Films with (11-20) faces compared by band gap and mean nearest-neighbour distance

The table below lists the band gap and mean nearest-neighbour distance of 11 films with (11-20) faces, all calculated with LDA in GPAW.

| crystal | crystal structure | film | band gap (eV) | mean nearest-neighbour distance (Å) |
|---|---|---|---|---|
| NaYF4(11-20) | R-3m | 3.8 Å | 6.530 | 2.125 |
| ZrB2(11-20) | P6/mmm | 4.7 Å | 0.000 | 1.979 |
| Ga2GeTe(11-20) | R3m | 6.2 Å | 0.000 | 2.505 |
| LuAuGe(11-20) | P6_3mc | 8.7 Å | 0.000 | 2.639 |
| AlGaInAs3(11-20) | P3m1 | 6.1 Å | 0.264 | 2.457 |
| CaBe2As2(11-20) | P-3m1 | 11.4 Å | 0.985 | 2.360 |
| Y3C2Br(11-20) | P-3m1 | 5.4 Å | 0.000 | 2.411 |
| Hg2TeS(11-20) | R3m | 8.7 Å | 0.637 | 2.540 |
| GaP(11-20) | wurtzite | 9.6 Å | 1.494 | 2.328 |
| HfTaC2(11-20) | R-3m | 9.5 Å | 0.000 | 2.149 |
| AlBAs2(11-20) | R3m | 16.4 Å | 0.147 | 2.142 |

In this table, the mean nearest-neighbour distance and the band gap show no clear relation to each other. Although NaYF4(11-20) and AlBAs2(11-20) share almost the same mean nearest-neighbour distance, 2.125 Å and 2.142 Å, the band gap of NaYF4(11-20) is 6.530 eV and that of AlBAs2(11-20) is 0.147 eV.